Quantum ESPRESSO calculations at the PBEsol level supplied the change in volume per atom and distance to the site's neighbours of the 16 point defects in crystals that contain gallium collected here.

| crystal | crystal structure | defect | change in volume (%) | mean distance to neighbours (Å) |
|---|---|---|---|---|
| KGa2In2 | I4/mmm | 10% Al | 0.50 | 2.7839 |
| Ga6InSb5As2 | R3m | 16.7% Cd | 1.44 | 2.7738 |
| AlGaIn3P5 | R3m | Sb-doped, cell of 40 atoms | 1.56 | 2.6336 |
| Ga2In3Sb5 | Cm | Zn-doped, cell of 30 atoms | -0.62 | 2.6241 |
| Ga3Sb2P | P3m1 | 16.7% Ge | 1.53 | 2.5611 |
| AlGaIn2As4 | R3m | 12.5% Ge | -0.52 | 2.5005 |
| GaIn2BiP2 | P3m1 | Si-doped, cell of 24 atoms | -3.43 | 2.4462 |
| AlGa2In3P6 | Cm | Zn-doped, cell of 36 atoms | -0.39 | 2.3832 |
| GaP | zinc blende | 12.5% Si | -1.04 | 2.3018 |
| Al2Ga4As3N3 | P3m1 | In-doped, cell of 36 atoms | 1.20 | 2.2844 |
| Sc3GaN4 | Pmmm | 6.25% O | -0.34 | 2.2524 |
| GaIn2N3 | P3m1 | Hg-doped, cell of 24 atoms | 0.46 | 2.2386 |
| Al3GaO6 | R3 | Hg-doped, cell of 40 atoms | 2.68 | 2.2258 |
| Ga3AlN4 | Pm | Cd-doped, cell of 32 atoms | 2.13 | 2.1732 |
| AlGaCu2O4 | P-3m1 | Hg-doped, cell of 32 atoms | 2.51 | 2.1515 |
| YGa3N4 | P-43m | Co-doped, cell of 32 atoms | -3.26 | 1.9392 |

No clear link between distance to the site's neighbours and change in volume per atom emerges from these rows.